Crystals of space group P3m1: calculated lattice parameter a, basal-plane lattice thermal conductivity at 300 K and density

Calculations with PET-OMAD-S+D3(BJ) in UPET supplied the lattice parameter a, basal-plane lattice thermal conductivity at 300 K and density shown here for 11 crystals of space group P3m1. Unlike the other columns, the mean atomic mass comes directly from the formula, not from calculation.

<table>
<tr><th>crystal</th><th>a (Å)</th><th>basal-plane lattice thermal conductivity at 300 K (W/(m K))</th><th>density (g/cm³)</th><th>mean atomic mass (u)</th></tr>
<tr><td>ScAl2N3</td><td>3.17</td><td>126</td><td>3.40</td><td>23</td></tr>
<tr><td>Al2GaN3</td><td>3.11</td><td>167</td><td>4.33</td><td>28</td></tr>
<tr><td>Al2InN3</td><td>3.21</td><td>105</td><td>4.92</td><td>35</td></tr>
<tr><td>Al2GaP3</td><td>3.83</td><td>49</td><td>3.02</td><td>36</td></tr>
<tr><td>GaAlP2</td><td>3.81</td><td>50</td><td>3.33</td><td>40</td></tr>
<tr><td>MgCdS2</td><td>4.03</td><td>10</td><td>3.63</td><td>50</td></tr>
<tr><td>AlGaIn4N6</td><td>3.38</td><td>57</td><td>6.46</td><td>53</td></tr>
<tr><td>Zn3SeS2</td><td>3.81</td><td>19</td><td>4.78</td><td>57</td></tr>
<tr><td>AlGaIn4P6</td><td>4.01</td><td>26</td><td>4.46</td><td>62</td></tr>
<tr><td>MgZnHgS3</td><td>3.93</td><td>2</td><td>4.95</td><td>64</td></tr>
<tr><td>AlGaIn4As6</td><td>4.15</td><td>11</td><td>5.44</td><td>84</td></tr>
</table>

Sorting by lattice parameter a shows a tendency: the larger the lattice parameter a, the lower the basal-plane lattice thermal conductivity at 300 K, with some departures. For AlGaIn4As6 (lattice parameter a 4.15 Å, basal-plane lattice thermal conductivity at 300 K 11 W/(m K)) and MgZnHgS3 (lattice parameter a 3.93 Å, basal-plane lattice thermal conductivity at 300 K 2 W/(m K)), the tendency fails: the larger lattice parameter a belongs to AlGaIn4As6, yet its basal-plane lattice thermal conductivity at 300 K is higher. Along the series AlGaIn4N6 57 W/(m K), AlGaIn4P6 26 W/(m K), AlGaIn4As6 11 W/(m K), only one element changes, moving down its group, and the basal-plane lattice thermal conductivity at 300 K falls at each step.